**Table: change in volume per atom and distance to the site's neighbours of point defects in crystals that contain zirconium**

Below: change in volume per atom and distance to the site's neighbours for 13 point defects in crystals that contain zirconium, as calculated with SevenNet-0 in SevenNet.

```
crystal    crystal structure                      defect  change in volume (%)  mean distance to neighbours (Å)
Zr2InC              P6_3/mmc  Ge-doped, cell of 32 atoms                 -0.98                             3.24
Zr5CuPb3            P6_3/mcm  Ni-doped, cell of 36 atoms                 -0.07                             2.72
Zr2HfMoB8               Pmmm                    12.5% Ta                 -0.90                             2.51
ZrNi2            cubic Laves                    6.25% Fe                  0.16                             2.45
Zr2HfN3                P-3m1                     8.33% F                  0.85                             2.44
ZrTa2C3                P-3m1  Sc-doped, cell of 24 atoms                 -0.30                             2.34
Zr3HfN4                 C2/m                     12.5% C                  0.90                             2.30
ZrHf4C5                 R-3m                     8.33% W                 -1.27                             2.26
ZrTaC2                  R-3m                     6.25% W                 -0.16                             2.25
ZrTiO4                  C2/m  Nb-doped, cell of 36 atoms                  1.55                             2.02
Zr3HfO8                 Amm2  Nb-doped, cell of 24 atoms                 -0.76                             1.97
ZrB2                  P6/mmm   C-doped, cell of 24 atoms                 -1.07                             1.77
ZrCoH3                  Cmcm                      25% Ni                  0.25                             1.73
```

Ge-doped Zr2InC came out with the largest distance to the site's neighbours (3.24 Å), while ZrCoH3 with 25% Ni had the smallest distance to the site's neighbours (1.73 Å). No clear tendency linked the distance to the site's neighbours to the change in volume per atom among these crystals.